## Table of outward shift of the neighbours, defect formation energy and maximum shift of a host atom for point defects in crystals that contain gallium

The following table collects the calculated outward shift of the neighbours, defect formation energy and maximum shift of a host atom of 17 point defects in crystals that contain gallium. The calculations were carried out in UPET 0.3.1 at the PET-OMAD-S level.

| crystal | crystal structure | defect | mean outward shift of neighbours (Å) | defect formation energy (eV) | max. shift of a host atom (Å) |
|---|---|---|---|---|---|
| GaIn2As3 | I-4m2 | Ga vacancy, cell of 29 atoms | -0.308 | 3.0 | 0.32 |
| ZrZn2Ga | P4/mmm | Zn-on-Ga antisite, cell of 32 atoms | -0.016 | 0.7 | 0.04 |
| AlGa2P3 | Imm2 | P-on-Al antisite, cell of 30 atoms | -0.114 | 2.4 | 0.12 |
| MgGa2O4 | spinel | Ga-on-Mg antisite, cell of 28 atoms | -0.064 | 3.0 | 0.07 |
| AlGa7Au4 | Amm2 | Ga vacancy (site 2 of 5), cell of 23 atoms | 0.014 | 1.0 | 0.12 |
| GaSnTe2 | P4/mmm | Ga vacancy, cell of 31 atoms | 0.150 | 0.6 | 0.18 |
| Ga6AsP2N3 | Cm | Ga vacancy (site 5 of 6), cell of 23 atoms | -0.091 | 2.5 | 2.00 |
| AlGa2InSb4 | Pmm2 | Ga vacancy (site 2 of 2), −1.6% biaxial strain in the (001) plane, cell of 31 atoms | -0.420 | 1.9 | 0.50 |
| GaInBiAs | Pmm2 | In-on-Bi antisite, +2.4% biaxial strain in the (100) plane, cell of 32 atoms | -0.115 | -0.1 | 0.49 |
| GaInTeSe | – | Se-on-Te antisite, sheet, cell of 36 atoms | -0.028 | -0.6 | 0.05 |
| GaInAsP | Cm | P-on-As antisite (next to 1 Ga and 3 In), cell of 36 atoms | -0.066 | -0.1 | 0.07 |
| CaGaGe | P6_3/mmc | Ca vacancy (next to 6 Ge), cell of 35 atoms | 0.010 | 2.7 | 0.05 |
| Ga3Bi2As | Imm2 | Ga vacancy (next to 2 As and 2 Bi), cell of 29 atoms | -0.299 | 1.3 | 0.47 |
| AlGa3As2N2 | Cmm2 | Ga-on-Al antisite, cell of 32 atoms | 0.039 | 0.9 | 0.05 |
| AlGa5As6 | P3m1 | Al-on-Ga antisite (site 3 of 5), cell of 36 atoms | 0.004 | -0.2 | 0.01 |
| Ga4InSb5 | R3m | Ga-on-Sb antisite (site 3 of 5), cell of 30 atoms | -0.175 | 1.2 | 0.19 |
| GaInSbAs | Pmm2 | As-on-Sb antisite, cell of 32 atoms | -0.129 | -0.3 | 0.13 |

The maximum shift of a host atom and the outward shift of the neighbours tend to move in opposite directions across the table. A counterexample is provided by the Ga vacancy in GaSnTe2 and the Se-on-Te antisite in GaInTeSe. The maximum shift of a host atom is 0.18 Å for the Ga vacancy in GaSnTe2 and 0.05 Å for the Se-on-Te antisite in GaInTeSe, so that of the Ga vacancy in GaSnTe2 is larger. The outward shift of the neighbours is 0.150 Å for the Ga vacancy in GaSnTe2 and -0.028 Å for the Se-on-Te antisite in GaInTeSe, so that of the Ga vacancy in GaSnTe2 is larger. Of all crystals listed, the Ga vacancy in Ga6AsP2N3 has the largest maximum shift of a host atom (2.00 Å) and the Al-on-Ga antisite in AlGa5As6 the smallest (0.01 Å). Of the crystals listed, 3 contain phosphorus. Their mean maximum shift of a host atom is 0.73 Å, while that of the others is 0.19 Å. The defects are neutral, and their energies refer to atoms exchanged with the pure elements.